The table below holds calculated values of band gap and ionisation energy for 7 films that contain sulfur. All of them come from PBEsol runs in VASP. The structures come from a prior relaxation with PBE.

```json
[
  {"crystal": "AgGaS2(110)", "crystal structure": "I-42d", "film": "4.1 Å", "band gap (eV)": 2.4, "ionisation energy (eV)": 6.36},
  {"crystal": "Na3AsS4(001)", "crystal structure": "P-42_1c", "film": "14.4 Å", "band gap (eV)": 1.7, "ionisation energy (eV)": 5.93},
  {"crystal": "Cd5Te2Se2S(11-20)", "crystal structure": "R3m", "film": "4.5 Å", "band gap (eV)": 1.9, "ionisation energy (eV)": 5.72},
  {"crystal": "Zn5TeS4(100)", "crystal structure": "I-4m2", "film": "7.9 Å", "band gap (eV)": 1.3, "ionisation energy (eV)": 5.13},
  {"crystal": "MgSnPb4S6(110)", "crystal structure": "P2/m", "film": "7.2 Å", "band gap (eV)": 1.4, "ionisation energy (eV)": 5.10},
  {"crystal": "Pb6SeS5(10-10)", "crystal structure": "P-3m1", "film": "11.1 Å", "band gap (eV)": 0.8, "ionisation energy (eV)": 4.93},
  {"crystal": "Al2CS(11-20)", "crystal structure": "R3m", "film": "8.6 Å", "band gap (eV)": 0.6, "ionisation energy (eV)": 4.65}
]
```

Al2CS(11-20) shows the smallest band gap, 0.6 eV, and AgGaS2(110) the largest, 2.4 eV. A larger band gap tends to go with a higher ionisation energy. Compare Cd5Te2Se2S(11-20) with Na3AsS4(001): Cd5Te2Se2S(11-20) has the larger band gap (1.9 eV versus 1.7 eV) but the lower ionisation energy (5.72 eV versus 5.93 eV).